The net spin moment per atom and density of states near the Fermi level listed here for 14 films that contain nickel are calculated values. We obtained them with optB88-vdW in SIESTA. Before these calculations, all structures had been relaxed with PBEsol.

| crystal | crystal structure | film | net moment per atom (μB) | DOS within 0.2 eV of the Fermi level (states/eV per atom) |
|---|---|---|---|---|
| MnFeNiPd(110) | P4mm | 5.7 Å | 1.96 | 0.79 |
| CoNiPt(0001) | – | 12 Å, Pt at the surface | 0.87 | 1.13 |
| Co4NiPt2(100) | C2/m | 8.5 Å | 1.22 | 1.27 |
| NiCu2Pt(010) | C2/m | 3.9 Å | 0.22 | 0.92 |
| FeNiPt2(110) | Pmmm | 8.6 Å | 1.09 | 1.08 |
| CoNiCu(0001) | – | 12 Å, Cu at the surface | 0.73 | 1.04 |
| CoNi2Cu2(110) | I4/mmm | 7.0 Å | 0.56 | 0.94 |
| Fe2NiPt(110) | Pmmm | 6.3 Å | 1.69 | 0.83 |
| AlNi3(111) | Cu3Au type | 4.1 Å | 0.23 | 1.20 |
| Ba3Ni3Cl4F14(11-20) | – | 11 Å, Cl at the surface | 0.12 | 0.32 |
| CoNiRu(0001) | – | 12 Å, Ru at the surface | 0.61 | 1.38 |
| FeNi2(001) | P2/m | 12.1 Å | 1.32 | 1.00 |
| CoNi2(0001) | – | 12 Å, Ni at the surface | 0.99 | 1.28 |
| Ba3Ni3Br4F14(11-20) | – | 11 Å, Br at the surface | 0.22 | 0.46 |

MnFeNiPd(110) has the largest net spin moment per atom in the table, at 1.96 μB. The smallest net spin moment per atom belongs to Ba3Ni3Cl4F14(11-20), at 0.12 μB. Within this set, there is no clear link between net spin moment per atom and density of states near the Fermi level. The mean net spin moment per atom is 1.52 μB among the 4 crystals that contain iron and 0.58 μB among the others.